**Crystals of space group P-4m2: band gaps**

We calculated band gaps for 8 crystals of space group P-4m2 with PBEsol, using CP2K. The table gives the results. All structures had been relaxed with PBE before these calculations. Unlike the other columns, the mean atomic mass comes from the formula alone.

| crystal | band gap (eV) | mean atomic mass (u) |
|---|---|---|
| La2FeRuSi2 | 0.00 | 81.82 |
| LuNbO4 | 1.26 | 55.31 |
| LaNbO4 | 1.29 | 49.30 |
| Y2TaNbO8 | 1.76 | 48.30 |
| Ti4Ni3P8 | 0.00 | 41.02 |
| YNbO4 | 1.60 | 40.97 |
| ScNbO4 | 1.79 | 33.64 |
| Mg2PCl | 0.00 | 28.76 |

Across these crystals, the band gap gives no clear indication of the mean atomic mass.